**Crystals of four elements: calculated minimum direct gap and effective electron mass**

The table below lists the minimum direct gap and effective electron mass of 16 crystals of four elements, all of which were calculated with PBEsol+U in VASP. The structures used here were not relaxed in the present calculations but had previously been relaxed with PBE. It should be kept in mind that such calculations cannot tell whether each of these crystals can be made, and several are known only on paper.

| crystal | minimum direct gap (eV) | electron mass (mₑ) |
|---|---|---|
| SrCaSn2O6 (P4/mmm) | 1.2 | 0.2 |
| Ca2Zn3Te3Se2 (R3m) | 0.6 | 0.1 |
| ZrHfTi2S8 (Pm) | 0.8 | 0.5 |
| Zn5CdSeS5 (P3m1) | 1.3 | 0.2 |
| TiSnPb2O6 (P4/mmm) | 2.1 | 0.3 |
| Mg2Zn3Te3Se2 (R3m) | 0.7 | 0.1 |
| BaHf2PbO6 (Amm2) | 3.8 | 1.0 |
| ZrSnPb2O6 (R3m) | 2.9 | 0.4 |
| LaGa2BiO6 (R32) | 2.4 | 0.4 |
| Sc2AlGaO6 (R3) | 4.5 | 0.6 |
| HfSnPb2O6 (R3m) | 2.9 | 0.4 |
| Zn3Cd4Te6Se (R3m) | 0.4 | 0.1 |
| MgZn2Cd3O6 (Cm) | 0.4 | 0.1 |
| BaTi2SnO6 (P4mm) | 2.6 | 1.0 |
| Zn3Be2Te3Se2 (R3m) | 0.9 | 0.1 |
| ZrHfTi2Se8 (Pm) | 0.5 | 0.4 |

The 9 crystals that contain oxygen have a mean minimum direct gap of 2.5 eV, while the remaining crystals average 0.7 eV. Crystals with a larger effective electron mass tend to have a larger minimum direct gap as well, although the trend is not strict. An exception to the trend appears when ZrHfTi2S8 is compared with TiSnPb2O6. The effective electron mass of ZrHfTi2S8, 0.5 mₑ, is larger than that of TiSnPb2O6, 0.3 mₑ, and still its minimum direct gap is smaller, 0.8 eV against 2.1 eV.